The table lists Poisson's ratio, minimum direct gap and elastic constant C12 for 8 crystals of space group R-3m that contain selenium. We compute all values with r2SCAN in VASP.

```
crystal  Poisson's ratio  minimum direct gap (eV)  C12 (GPa)
AlCuSe2             0.37                      2.1      29.10
ScTlSe2             0.26                      1.4      25.31
Sn2SeS3             0.23                      1.1      23.54
Cd2SeS              0.30                      0.3      51.65
LuTlSe2             0.25                      2.3      22.04
LaTlSe2             0.27                      2.6      23.19
YTlSe2              0.26                      2.4      22.78
Sn2SeO3             0.26                      2.2      46.70
```

We see a general tendency for a higher elastic constant C12 to go with a smaller minimum direct gap. Not every pair follows the pattern. For Sn2SeO3 and Sn2SeS3, the elastic constants C12 are 46.70 GPa and 23.54 GPa, so Sn2SeO3 has the higher elastic constant C12, yet the minimum direct gaps are 2.2 eV and 1.1 eV, and the minimum direct gap of Sn2SeO3 is the larger one. We follow one element down its group while the rest stays fixed: ScTlSe2 1.4 eV, YTlSe2 2.4 eV, LaTlSe2 2.6 eV. The minimum direct gap grows at every step. Sn2SeS3 and LaTlSe2 have nearly the same elastic constant C12 (23.54 GPa and 23.19 GPa), but their minimum direct gap differs clearly: 1.1 eV against 2.6 eV.